Calculated volume per atom and density of crystals that contain nitrogen

PET-MAD-S 1.6 calculations in UPET 0.3.1 gave the volume per atom and density listed here for 7 crystals that contain nitrogen. No calculation is needed for the mean atomic mass: the formula gives it.

```
crystal,volume per atom (Å³),mean atomic mass (u),density (g/cm³)
Sc5GaN6 (P-6m2),12.964,32,4.0
Nb5VN3 (Cm),12.993,62,7.9
GaInAsN (Cm),18.977,68,6.0
NbMo2CN2 (Pm),11.170,54,8.0
Al3Ga2As3N2 (R3m),17.605,47,4.5
AlB3N4 (P-43m),6.969,14,3.4
Al3Ga5N8 (P1),11.015,34,5.1
```

- The volume per atom is largest for GaInAsN, at 18.977 Å³, and smallest for AlB3N4, at 6.969 Å³.
- Crystals with a larger volume per atom mostly have a higher mean atomic mass as well.
- Sc5GaN6 goes against this: its volume per atom is larger than that of NbMo2CN2 (12.964 Å³ against 11.170 Å³), yet its mean atomic mass is lower (32 u against 54 u).
- The volume per atom hardly separates Sc5GaN6 (12.964 Å³) from Nb5VN3 (12.993 Å³), but the mean atomic mass does: 32 u against 62 u.
- The 4 crystals that contain gallium have a mean volume per atom of 15.140 Å³, the others one of 10.377 Å³.